A table of potassium-doped crystals with their maximum gap near the Fermi level, distance to the site's neighbours and change in volume per atom

For 7 potassium-doped crystals, the table gives the maximum gap near the Fermi level, distance to the site's neighbours and change in volume per atom. These are calculated values, obtained with PBEsol in Quantum ESPRESSO 7.5.

| crystal | crystal structure | defect | max. gap near the Fermi level (eV) | mean distance to neighbours (Å) | change in volume (%) |
|---|---|---|---|---|---|
| Na4LiF5 | R-3m | K-doped, cell of 30 atoms | 6.3 | 2.472 | 3.5 |
| TlPF6 | R-3m | K-doped, cell of 32 atoms | 6.1 | 3.050 | -1.6 |
| NaF | rock salt | K-doped, cell of 32 atoms | 6.1 | 2.477 | 3.4 |
| Ba2ZrHfO6 | Fm-3m | K-doped, cell of 40 atoms | 3.5 | 2.998 | -0.1 |
| BaZrO3 | cubic perovskite | K-doped, cell of 35 atoms | 3.3 | 3.015 | -0.1 |
| RbH | rock salt | K-doped, cell of 54 atoms | 2.7 | 2.890 | -0.7 |
| TiO2 | I4_1/amd | K-doped, cell of 30 atoms | 1.8 | 2.563 | 10.6 |

We find no clear connection between the distance to the site's neighbours and the maximum gap near the Fermi level of these crystals. Of the crystals in the table, 3 contain fluorine. Their mean maximum gap near the Fermi level is 6.2 eV, while that of the others is 2.8 eV.